In this example we computed the formation energy and volume per atom of 13 crystals of space group I4/mmm. Every calculation used PBEsol and was run in Quantum ESPRESSO.

| crystal | formation energy (eV/atom) | volume per atom (Å³) |
|---|---|---|
| ZrNb2N3 | −1.456 | 10.9 |
| TaV4C5 | −0.519 | 9.3 |
| Li2CN2 | −0.720 | 11.6 |
| Y4AlN5 | −1.602 | 13.4 |
| SrIn4 | −0.304 | 28.4 |
| YSc2AlN4 | −1.688 | 11.4 |
| Ca2PbO4 | −1.980 | 15.0 |
| CaCd2 | −0.281 | 24.5 |
| CaLaBi | −0.780 | 31.9 |
| Mg4CdO5 | −2.364 | 10.3 |
| K2HgCl2F2 | −1.744 | 26.5 |
| Sr2SnO4 | −2.451 | 14.8 |
| Sr2Fe2S2OF2 | −2.087 | 15.4 |

In this set of crystals, the formation energy told us little about the volume per atom. We saw no clear pattern between them. The mean formation energy was −2.220 eV/atom for the 4 crystals that contain oxygen and −1.010 eV/atom for all the others. The formation energy was highest for CaCd2 at −0.281 eV/atom and lowest for Sr2SnO4 at −2.451 eV/atom.